**Formation energy, elastic constant C11 and shear modulus of crystals of three elements**

The table below lists the formation energy, elastic constant C11 and shear modulus of 13 crystals of three elements, all calculated with PET-OMat-S in UPET.

```
crystal    structure  formation energy (eV/atom)  C11 (GPa)  shear modulus (GPa)
Ru2WMo        P4/mmm                      0.0637      463.6               112.44
Zr4C3N         Pm-3m                     -1.1851      459.3               162.12
Ta2NbC3          P-6                     -0.1526      377.6               120.43
Nb5Mn5Si6       P31m                     -0.4220      274.8                82.77
ZnSnN2         P-4m2                     -0.0125      258.4                68.20
Al5PtW2       P4/mmm                     -0.1668      238.4                77.80
ScGaAu        P6_3mc                     -0.7365      187.4                39.95
ScVAs2          R-3m                     -0.7537      141.7                43.78
SrAlSn         P-6m2                     -0.4039      107.0                27.03
Zn5Te2S3       I-4m2                     -0.6327      101.8                27.13
YZn4Al8       I4/mmm                     -0.0985       87.9                14.72
Ga2InBi3       I-4m2                      0.0472       57.4                15.34
InAuSb2         P3m1                      0.0299       49.9                 6.70
```

Zr4C3N has the highest shear modulus here, 162.12 GPa, while InAuSb2 has the lowest shear modulus, 6.70 GPa. As a rule of thumb for this table, the shear modulus is higher in crystals whose elastic constant C11 is higher. Ru2WMo and Zr4C3N go against this. Although Ru2WMo has the higher elastic constant C11 of the two, 463.6 GPa against 459.3 GPa, its shear modulus is lower, 112.44 GPa against 162.12 GPa.